For 8 crystals that contain arsenic, the minimum direct gaps shown below come from calculations with r2SCAN, run in GPAW 26.7.0. Of all the numbers in the table, only the mean atomic mass is fixed by the formula instead of calculated.

| crystal | structure | minimum direct gap (eV) | mean atomic mass (u) |
|---|---|---|---|
| Al2BiAs | R3m | 0.1 | 84.47 |
| AlGa3Sb2As2 | Pmm2 | 0.6 | 78.69 |
| CoAs3 | Im-3 | 0.2 | 70.92 |
| AlIn7AsP7 | Pm | 1.0 | 70.15 |
| KHf2AsO6 | Amm2 | 4.2 | 56.70 |
| Al3AsPN | Imm2 | 0.9 | 33.47 |
| B2AsP | Cm | 1.6 | 31.88 |
| B2AsP | Pm | 1.4 | 31.88 |

By and large, the higher the mean atomic mass, the smaller the minimum direct gap. Not every pair fits. With a mean atomic mass of 56.70 u, KHf2AsO6 is ahead of B2AsP (Pm) at 31.88 u, but its minimum direct gap of 4.2 eV is larger than the 1.4 eV of B2AsP (Pm). Among the 4 crystals that contain aluminium, the mean minimum direct gap is 0.7 eV. For all the others it is 1.9 eV. KHf2AsO6 tops the list for minimum direct gap with 4.2 eV, while Al2BiAs comes last with 0.1 eV. A word of caution: calculations like these do not show that each crystal can be made, and some have never existed outside of paper.